Crystals with the half-Heusler structure: calculated net spin moment per atom and Fermi velocity

For 6 crystals with the half-Heusler structure, we calculated the net spin moment per atom and Fermi velocity with LAK, using VASP, and collect the results in the following table.

| crystal | net moment per atom (μB) | mean Fermi velocity (×10⁵ m/s) |
|---|---|---|
| AlCoNi | 0.735 | 2.840 |
| VNiSi | 0.334 | 1.626 |
| CoNiSi | 0.759 | 3.534 |
| AlCoRu | 0.980 | 4.708 |
| TiCuMo | 1.006 | 3.149 |
| AlCoPt | 0.749 | 2.481 |

Looking down the table, one sees that the Fermi velocity mostly follows the net spin moment per atom: crystals with a larger net spin moment per atom usually have a higher Fermi velocity. A comparison of TiCuMo with CoNiSi runs against this tendency: TiCuMo has a larger net spin moment per atom (1.006 μB against 0.759 μB), and yet its Fermi velocity, 3.149 ×10⁵ m/s, is lower than the 3.534 ×10⁵ m/s of CoNiSi. At the two ends of the range in Fermi velocity are AlCoRu, with 4.708 ×10⁵ m/s, and VNiSi, with 1.626 ×10⁵ m/s.